# Computed bulk modulus, density and volume per atom of crystals that contain bismuth

We calculated the bulk modulus, density and volume per atom of 14 crystals that contain bismuth. The method was PBE+D3, and the program was CP2K. The results fill the table below. The mean atomic mass is not a calculated result. It follows directly from each formula.

```
crystal             bulk modulus (GPa)  density (g/cm³)  volume per atom (Å³)  mean atomic mass (u)
Zn3Bi2S2Cl8 (C2/m)                  33            4.359                  24.4                 64.12
Cd3Bi2S2Cl8 (C2/m)                  29            4.552                  26.8                 73.53
Ca4BiAs (I4mm)                      35            4.093                  30.0                 74.04
AlGa2BiAs2 (I-4m2)                  55            5.543                  26.2                 87.54
Bi4PBrO4 (C2/m)                     51            8.464                  19.8                101.08
Bi4PIO4 (C2/m)                      48            8.542                  20.6                105.78
Ba2Ag2BiP (P-6m2)                   39            6.663                  30.3                121.73
InBiSb6Te12 (Pm)                    31            6.486                  33.1                129.28
Bi2Se3 (R-3m)                       32            7.475                  29.1                130.97
GaBi (zinc blende)                  41            7.027                  32.9                139.35
AlInBi2 (R3m)                       39            6.455                  36.0                139.94
LaBi3 (Cu3Au type)                  54           10.172                  31.3                191.46
PbBi (P4/mmm)                       45           10.811                  32.0                208.09
PbBi (WC type)                      48           10.953                  31.5                208.09
```

In most cases, the crystal with the larger volume per atom also has the higher mean atomic mass. InBiSb6Te12 and LaBi3 go against the trend. The volume per atom is 33.1 Å³ for InBiSb6Te12 and 31.3 Å³ for LaBi3. But the mean atomic mass is 129.28 u for InBiSb6Te12 and 191.46 u for LaBi3, so it is lower for InBiSb6Te12. A further case involves Cd3Bi2S2Cl8 and Bi4PBrO4. With a volume per atom of 26.8 Å³, Cd3Bi2S2Cl8 is ahead of Bi4PBrO4, which has 19.8 Å³. But the mean atomic mass of Cd3Bi2S2Cl8 comes to 73.53 u, and that of Bi4PBrO4 to 101.08 u. So the mean atomic mass of Cd3Bi2S2Cl8 is lower. 3 crystals in the table contain phosphorus. Their mean volume per atom is 23.6 Å³. For the rest, it is 30.3 Å³. AlInBi2 has the largest volume per atom in the table, at 36.0 Å³. Bi4PBrO4 has the smallest, at 19.8 Å³.